For 13 crystals that contain carbon we compute the effective electron mass and minimum optical phonon frequency with PBEsol, using VASP, and collect the results in the table below.

| crystal | structure | electron mass (mₑ) | min. optical phonon at Γ (cm⁻¹) |
|---|---|---|---|
| AuCSN | P6_3mc | 0.485 | -66 |
| Cs2PtC2 | P-3m1 | 0.311 | 27 |
| ZrSi4C5 | R3m | 0.312 | 34 |
| KSeCN | Pbcm | 0.805 | 42 |
| LaCN2Cl | P2_1/m | 2.017 | 76 |
| Pt2GeCO2 | Pc | 0.402 | 76 |
| Sc3C2F | P-3m1 | 0.274 | 77 |
| CaCO3 | Pnma | 1.031 | 83 |
| Ga2CS | R3m | 0.313 | 101 |
| TiSnC2 | P-4m2 | 0.362 | 163 |
| CaC2 | I4/mmm | 0.431 | 234 |
| CaC2 | P-1 | 0.437 | 239 |
| CO2 | I-42d | 1.036 | 342 |

LaCN2Cl shows the largest effective electron mass in the table (2.017 mₑ), while Sc3C2F shows the smallest (0.274 mₑ). Across the table, the minimum optical phonon frequency and the effective electron mass vary without a recognizable pattern. If we separate the 3 crystals that contain nitrogen from the rest, their mean effective electron mass is 1.102 mₑ, against 0.491 mₑ for the remainder.

We follow the usual convention and print imaginary phonon frequencies as negative values. Any such value tells us that the structure is unstable as it stands.